Table entries give the elastic constant C11 and maximum atomic spin moment for 6 crystals with the rock-salt structure that contain sulfur. These values come from PBEsol calculations carried out in VASP. The mean atomic mass is determined by the formula and does not depend on the calculations.

| crystal | C11 (GPa) | mean atomic mass (u) | max. spin moment of an atom (μB) |
|---|---|---|---|
| NdS | 203.36 | 88.15 | 3.2 |
| GdS | 247.47 | 94.66 | 6.7 |
| VS | 256.10 | 41.50 | 1.4 |
| MnS | 154.83 | 43.50 | 3.8 |
| EuS | 168.07 | 92.01 | 6.5 |
| SmS | 184.20 | 91.21 | 5.5 |

The maximum atomic spin moment ranges from 1.4 μB for VS to 6.7 μB for GdS. In general, the maximum atomic spin moment rises with the mean atomic mass, though not in every case. NdS and MnS run against this tendency. NdS has the higher mean atomic mass (88.15 u against 43.50 u), yet its maximum atomic spin moment is smaller (3.2 μB against 3.8 μB).